# Calculated Debye temperature, Poisson's ratio and shear modulus of crystals that contain arsenic

Below are the Debye temperature, Poisson's ratio and shear modulus of 17 crystals that contain arsenic, each obtained from a MACE-MPA-0 calculation in MACE 0.3.16.

```
crystal	elastic Debye temperature (K)	Poisson's ratio	shear modulus (GPa)
Mg2AuAs (Heusler)	144.22	0.4365	9.04
Al6Sb5As (P-62m)	220.16	0.3526	17.87
Al2In2Sb3As (Amm2)	221.33	0.3060	21.12
BeCdSn2As4 (I-42m)	230.33	0.3313	22.03
Al3In2Sb4As (Imm2)	231.11	0.3026	22.30
GaIn4As4P (I-4m2)	236.40	0.3168	23.68
Al2In2SbAs3 (Amm2)	250.53	0.3118	24.43
AlGa2In3As4P2 (C222)	273.43	0.3086	27.65
InBAsP (Pmn2_1)	295.65	0.3096	28.10
Al3In2As3P2 (Cm)	321.79	0.3139	31.89
GaAl3As4 (P-43m)	343.06	0.3096	34.65
Lu2BiAs (R-3m)	213.05	0.2640	36.63
Fe3As (Cu3Au type)	309.67	0.3644	37.33
Al4As3P (Pmm2)	395.11	0.3126	37.54
Sr2VAsO6 (P4/mmm)	542.38	0.2714	76.78
Lu2TaAsO8 (Cm)	441.96	0.2843	78.38
Ta5NbAs2P4 (Cm)	442.07	0.2493	124.55
```

Where the shear modulus is higher, the Debye temperature is usually higher too. Compare Lu2BiAs and GaIn4As4P: shear modulus 36.63 GPa against 23.68 GPa, Debye temperature 213.05 K against 236.40 K. Despite the higher shear modulus, Lu2BiAs has the lower Debye temperature. Range of the shear modulus: from 9.04 GPa for Mg2AuAs to 124.55 GPa for Ta5NbAs2P4.